**Point defects in crystals that contain oxygen: maximum gap near the Fermi level and maximum atomic spin moment**

Using VASP 6.6.1 at the r2SCAN level, we obtain the maximum gap near the Fermi level and maximum atomic spin moment for 11 point defects in crystals that contain oxygen. The table below summarizes them. We take the crystal structures from relaxations carried out beforehand with PBE.

```
crystal     crystal structure                                      defect  max. gap near the Fermi level (eV)  max. spin moment of an atom (μB)
Al3GaO6                    R3                  Pb-doped, cell of 40 atoms                                 2.1                             0.236
Mg3Zn4CdO8                 Pm  Mg vacancy (site 3 of 3), cell of 31 atoms                                 1.5                             0.372
Sr2TaGaO6                I4/m                   N-doped, cell of 40 atoms                                 3.7                             0.484
HfO2                   P2_1/c                                     12.5% N                                 2.6                             0.516
TaNbO5                   P2/m                   N-doped, cell of 28 atoms                                 1.5                             0.536
Al3InO6                    R3                                     16.7% N                                 2.0                             0.561
YNbO4                    P2_1            Y interstitial, cell of 25 atoms                                 2.0                             0.585
GaBO3                    R-3c                                     16.7% N                                 1.8                             0.610
ZrHf3O8                  Pmm2                  Ta-doped, cell of 24 atoms                                 3.9                             0.718
WMoO6                    P4mm                 W vacancy, cell of 31 atoms                                 1.5                             1.681
ZrMnO3                    R3c                  Ga-doped, cell of 40 atoms                                 2.4                             4.463
```

The maximum gap near the Fermi level does not follow the maximum atomic spin moment in any evident way here.